## Maximum gap near the Fermi level, change in volume per atom and distance to the site's neighbours of point defects in crystals that contain sulfur: calculated values

Below are 10 point defects in crystals that contain sulfur. Their maximum gap near the Fermi level, change in volume per atom and distance to the site's neighbours were computed at the PBE+D3(BJ) level with the unnamed code.

| crystal | crystal structure | defect | max. gap near the Fermi level (eV) | change in volume (%) | mean distance to neighbours (Å) |
|---|---|---|---|---|---|
| SiS2 | P2_1/c | B-doped, cell of 36 atoms | 2.66 | -1.916 | 1.93 |
| HfS2 | CdI2 type | N-doped, cell of 27 atoms | 0.98 | -2.441 | 2.05 |
| WMoSe2S2 | P-6m2 | Re-doped, cell of 24 atoms | 0.35 | 0.123 | 2.39 |
| Al4Se3S | P3m1 | Si-doped, cell of 32 atoms | 0.99 | -1.878 | 2.41 |
| WMo3Se3S5 | Cm | Re-doped, cell of 24 atoms | 0.60 | -1.106 | 2.46 |
| W2Mo2SeS7 | Cm | Sb-doped, cell of 24 atoms | 0.36 | 4.161 | 2.54 |
| Ga3InS4 | P3m1 | 6.25% Cl | 0.79 | 0.602 | 2.60 |
| SnSeS | P3m1 | Cl-doped, −1.2% biaxial strain in the (0001) plane, cell of 27 atoms | 0.74 | 0.975 | 2.78 |
| In4Te2SeS | P3m1 | Bi-doped, cell of 32 atoms | 0.27 | 1.303 | 2.86 |
| ZrSeS | P3m1 | I-doped, cell of 27 atoms | 0.49 | 1.506 | 2.96 |

The distance to the site's neighbours and the change in volume per atom go roughly hand in hand here. A larger distance to the site's neighbours generally comes with a larger change in volume per atom. An exception to the trend: Cl-doped SnSeS has a larger distance to the site's neighbours than Sb-doped W2Mo2SeS7 (2.78 Å against 2.54 Å), but a smaller change in volume per atom (0.975 % against 4.161 %). Consider only the 7 crystals that contain selenium. Their mean change in volume per atom comes to 0.726 %. The remaining crystals give a mean of -1.252 %.